**Crystals of space group Pm: density and lattice parameter b**

Calculated density and lattice parameter b of 19 crystals of space group Pm (MS2, VASP).

| crystal | density (g/cm³) | b (Å) |
|---|---|---|
| Si5SnN8 | 3.92 | 2.98 |
| Si3Sn3N8 | 5.00 | 3.13 |
| Si4GeSn2C5 | 5.08 | 3.17 |
| SiSn5N8 | 5.75 | 3.33 |
| Ni2Pt2Si3Ge | 10.13 | 3.48 |
| Ti4CoNi3Si4 | 5.82 | 3.63 |
| Ta4CoNi3Si4 | 11.36 | 3.65 |
| Zr4CoNi3Si4 | 6.73 | 3.78 |
| Y2Tl2S3O | 5.96 | 3.83 |
| K2Y2S3O | 3.19 | 3.88 |
| Rb2Y2S3O | 3.79 | 3.90 |
| Cs2Y2S3O | 4.30 | 3.93 |
| Al3GaAs2P2 | 3.49 | 3.94 |
| Ge5Pb3 | 7.30 | 4.04 |
| Bi4Se4I3Br | 6.71 | 4.17 |
| Al3GaSb2As2 | 4.38 | 4.18 |
| MgCdHg2SeS3 | 5.75 | 4.19 |
| Ge5Sn3 | 5.46 | 4.24 |
| Pb2TeSe | 8.32 | 4.44 |

Ta4CoNi3Si4 has the highest density (11.36 g/cm³), K2Y2S3O the lowest density (3.19 g/cm³). Here the lattice parameter b says little about the density. Ti4CoNi3Si4 and Ta4CoNi3Si4 have nearly the same lattice parameter b (3.63 Å and 3.65 Å) but a clearly different density (5.82 g/cm³ and 11.36 g/cm³).